Band gap, shear modulus and density of crystals that contain selenium

Below are the band gap, shear modulus and density for 18 crystals that contain selenium. All values were calculated with PBEsol using the unnamed plane-wave code.

| crystal | structure | band gap (eV) | shear modulus (GPa) | density (g/cm³) |
|---|---|---|---|---|
| AlPSe2S2 | C2 | 1.5 | 14.72 | 3.26 |
| PdPt3Se8 | R-3 | 0.0 | 34.52 | 9.52 |
| In4SeS3 | Pm-3m | 0.0 | 15.01 | 5.84 |
| ZnCdSe2 | P-4m2 | 0.7 | 20.75 | 5.55 |
| Zn2TeSe | P-4m2 | 0.9 | 26.01 | 5.59 |
| HfSe2 | P2_1/c | 0.4 | 34.62 | 8.34 |
| InCuSeS | Pm | 0.0 | 24.29 | 5.37 |
| Cd6SeS5 | P-62m | 0.5 | 15.31 | 6.19 |
| In3Ag3TeSe5 | Cm | 0.0 | 23.16 | 7.34 |
| In2Ag2SeS3 | C2 | 0.2 | 15.72 | 5.23 |
| LaYSe3 | Pnma | 1.7 | 23.33 | 5.65 |
| Sn4Se7S | R3m | 0.2 | 21.79 | 5.64 |
| Al2Ag2SeS3 | C2 | 1.6 | 19.87 | 4.30 |
| Zr2TeSe | Amm2 | 0.0 | 70.04 | 7.60 |
| Al2Ag2TeSe3 | C2 | 1.0 | 17.84 | 5.18 |
| ZrTaTe2Se2 | P2/m | 0.0 | 22.89 | 7.58 |
| NaBiSe2 | R-3m | 1.0 | 22.10 | 6.14 |
| Pb3Se2S | Immm | 0.2 | 30.86 | 8.17 |

Of all the crystals listed, Zr2TeSe has the highest shear modulus (70.04 GPa) and AlPSe2S2 the lowest (14.72 GPa). A higher shear modulus mostly goes with a higher density in this table. Compare InCuSeS with Cd6SeS5. The shear modulus of InCuSeS is higher (24.29 GPa against 15.31 GPa), while its density is lower (5.37 g/cm³ against 6.19 g/cm³). Similar shear modulus does not mean similar density. For AlPSe2S2 and In4SeS3 the shear modulus is 14.72 GPa and 15.01 GPa, the density 3.26 g/cm³ and 5.84 g/cm³.